This brief covers 13 crystals that contain cadmium. Their density of states near the Fermi level and formation energy, as listed in the table, were calculated with PBE in SIESTA. The mean atomic mass is not a calculated result but follows directly from the chemical formula.

| crystal | structure | DOS within 0.2 eV of the Fermi level (states/eV per atom) | mean atomic mass (u) | formation energy (eV/atom) |
|---|---|---|---|---|
| CdCuSi | P6_3/mmc | 0.382 | 68 | 0.24 |
| CdAs | wurtzite | 0.545 | 94 | 0.20 |
| Cd4CuAuSn4 | C2 | 0.450 | 118 | 0.04 |
| Cd7Ge | P4/mmm | 0.394 | 107 | 0.02 |
| Al2Cd4AuIr | R3m | 0.367 | 112 | −0.05 |
| CdAu3 | Cu3Au type | 0.306 | 176 | −0.13 |
| Li4CdRh2Pb | R3m | 0.361 | 69 | −0.26 |
| YCd2 | P6/mmm | 0.729 | 105 | −0.35 |
| Cd2TeSe | R-3m | 0.302 | 108 | −0.38 |
| InCd2O | Cmcm | 0.285 | 89 | −0.48 |
| Cd3PbSe4 | Pm-3m | 0.146 | 108 | −0.51 |
| AlCdAuO4 | R3m | 0.300 | 57 | −1.17 |
| Sc2CdPbO6 | P-6m2 | 0.105 | 51 | −2.06 |

The highest density of states near the Fermi level in the table belongs to YCd2 (0.729 states/eV per atom). The lowest belongs to Sc2CdPbO6 (0.105 states/eV per atom). The table shows a tendency for density of states near the Fermi level and formation energy to increase together: where the density of states near the Fermi level is higher, the formation energy is mostly higher. The tendency does not hold for YCd2 and CdCuSi. Although YCd2 has a higher density of states near the Fermi level (0.729 states/eV per atom, against 0.382 states/eV per atom for CdCuSi), its formation energy of −0.35 eV/atom is lower than the 0.24 eV/atom of CdCuSi. Averaged over the 3 crystals that contain lead, the density of states near the Fermi level is 0.204 states/eV per atom. For the remaining crystals the mean is 0.406 states/eV per atom. It should be borne in mind that such calculations do not show whether every crystal listed can be synthesised. Some are known only as computed structures.